We calculated the minimum direct gaps of 10 crystals that contain aluminium. The method was HSE06@PBE, and the runs were done in GPAW 26.7.0. All structures had already been relaxed with PBE. The values here were calculated on those structures. The mean atomic mass is not a calculated result. It follows directly from the formula.

<table>
<tr><th>crystal</th><th>structure</th><th>minimum direct gap (eV)</th><th>mean atomic mass (u)</th></tr>
<tr><td>KAlF4</td><td>I-4m2</td><td>8.632</td><td>24</td></tr>
<tr><td>YAlSi2O7</td><td>C2/m</td><td>6.690</td><td>26</td></tr>
<tr><td>TaAlO4</td><td>C2/m</td><td>6.233</td><td>45</td></tr>
<tr><td>SrZrAl6O12</td><td>C2</td><td>5.403</td><td>27</td></tr>
<tr><td>SrHfAl2O6</td><td>P4/mmm</td><td>4.614</td><td>42</td></tr>
<tr><td>BaHfAl2O6</td><td>P4/mmm</td><td>4.324</td><td>47</td></tr>
<tr><td>AlH3S3</td><td>P2_12_12_1</td><td>3.801</td><td>18</td></tr>
<tr><td>AlInP2</td><td>R3m</td><td>2.174</td><td>51</td></tr>
<tr><td>AlGa3As2P2</td><td>Amm2</td><td>1.804</td><td>56</td></tr>
<tr><td>AlGa5As5P</td><td>P3m1</td><td>1.210</td><td>65</td></tr>
</table>

KAlF4 has the largest minimum direct gap here, 8.632 eV. AlGa5As5P has the smallest, 1.210 eV. Now compare the minimum direct gap with the mean atomic mass. Crystals whose minimum direct gap is larger mostly have a lower mean atomic mass. This is a tendency, not a strict rule. Compare TaAlO4 with AlH3S3. The minimum direct gap is 6.233 eV for TaAlO4 and 3.801 eV for AlH3S3. The mean atomic mass is 45 u for TaAlO4 and 18 u for AlH3S3. So here the trend breaks, since the mean atomic mass of TaAlO4 is higher. Group the crystals. The 3 that contain phosphorus have a mean minimum direct gap of 1.729 eV. The remaining ones have a mean of 5.671 eV.